Point defects in crystals that contain oxygen: maximum shift of a host atom, outward shift of the neighbours and defect formation energy

For 8 point defects in crystals that contain oxygen I have put together the maximum shift of a host atom, outward shift of the neighbours and defect formation energy below. None of these numbers are measured. They come from PBEsol calculations run in the unnamed code.

```
crystal    crystal structure                                      defect  max. shift of a host atom (Å)  mean outward shift of neighbours (Å)  defect formation energy (eV)
K2NbSbO6                Pmm2          K-on-Sb antisite, cell of 40 atoms                          1.489                                 0.265                           7.7
CaZn5O6                 P3m1  Zn vacancy (site 3 of 5), cell of 35 atoms                          1.216                                 0.562                           5.7
ZnWO4                   P2/c   O vacancy (2-fold site), cell of 23 atoms                          0.179                                 0.179                           5.8
MgVO2                   C2/m                 V vacancy, cell of 31 atoms                          0.163                                 0.086                          −1.5
Ba2TaSnO6             P4/mmm         Ta-on-Sn antisite, cell of 40 atoms                          0.158                                −0.074                          −3.0
Al2CoO4               spinel         Al-on-Co antisite, cell of 56 atoms                          0.134                                −0.134                          −4.1
LaBi2IO4              P4/mmm          I-on-Bi antisite, cell of 32 atoms                          0.098                                 0.070                           2.7
Hf2SiSnO8              I-4m2         Hf-on-Sn antisite, cell of 48 atoms                          0.046                                −0.004                          −5.1
```

The outward shift of the neighbours and the defect formation energy mostly move together in this table, with a larger outward shift of the neighbours usually meaning a higher defect formation energy. An example that does not fit is the Zn vacancy in CaZn5O6, whose outward shift of the neighbours of 0.562 Å is larger than the 0.265 Å of the K-on-Sb antisite in K2NbSbO6, while its defect formation energy, at 5.7 eV, is lower than the 7.7 eV of the K-on-Sb antisite in K2NbSbO6. The outward shift of the neighbours ranges from −0.134 Å for the Al-on-Co antisite in Al2CoO4 up to 0.562 Å for the Zn vacancy in CaZn5O6.

These are neutral defects, with energies given for exchange of atoms with the pure elements.